The table below lists the maximum zone-centre phonon frequency without LO shift and band gap of 6 crystals that contain titanium, which I calculated with PBE in SIESTA.

| crystal | structure | max. phonon at Γ, no LO shift (cm⁻¹) | band gap (eV) |
|---|---|---|---|
| TiCu | WC type | 239 | 0.0 |
| TiWO4 | Cmmm | 662 | 0.0 |
| TiZn3 | Cu3Au type | 260 | 0.0 |
| TiGe | zinc blende | 254 | 0.3 |
| BaSrTi2O6 | P4/mmm | 687 | 1.7 |
| TiSnPb2O6 | I4/m | 733 | 2.0 |

The band gap and the maximum zone-centre phonon frequency without LO shift mostly rise together in this table: a larger band gap usually goes with a higher maximum zone-centre phonon frequency without LO shift. For TiGe and TiWO4, the trend is reversed: TiGe has the larger band gap of the two (0.3 eV and 0.0 eV), but the maximum zone-centre phonon frequency without LO shift of TiGe (254 cm⁻¹) is lower than that of TiWO4 (662 cm⁻¹). Averaged over the 3 crystals that contain oxygen, the band gap is 1.2 eV. For the remaining crystals, the mean is 0.1 eV.